We calculated the band gaps of 9 crystals that contain sodium with PBEsol. The calculations were run in VASP. The results are in the table. The structures used here come from an earlier relaxation with PBE. The mean atomic mass follows from the formula alone. It is not a result of the calculations. The band gaps here come from PBEsol. These are usually smaller than measured band gaps.

```json
[
  {"crystal": "Na2Ti2Sb2O", "structure": "I4/mmm", "mean atomic mass (u)": 57.3, "band gap (eV)": 0.00},
  {"crystal": "Na4Mg2CS2", "structure": "P4/mmm", "mean atomic mass (u)": 24.1, "band gap (eV)": 0.00},
  {"crystal": "Na2FeO4", "structure": "Cmcm", "mean atomic mass (u)": 23.7, "band gap (eV)": 0.52},
  {"crystal": "NaS", "structure": "P-62m", "mean atomic mass (u)": 27.5, "band gap (eV)": 0.75},
  {"crystal": "Na3LiO2", "structure": "Ibam", "mean atomic mass (u)": 18.0, "band gap (eV)": 0.78},
  {"crystal": "NaSrP", "structure": "P-62m", "mean atomic mass (u)": 47.2, "band gap (eV)": 1.15},
  {"crystal": "Na3TaNb2O9", "structure": "P-3m1", "mean atomic mass (u)": 38.6, "band gap (eV)": 1.72},
  {"crystal": "Na2TaNbO6", "structure": "R3", "mean atomic mass (u)": 41.6, "band gap (eV)": 2.61},
  {"crystal": "Na2WO4", "structure": "spinel", "mean atomic mass (u)": 42.0, "band gap (eV)": 4.82}
]
```

Looking at the band gap and the mean atomic mass together, we find no clear relation between them.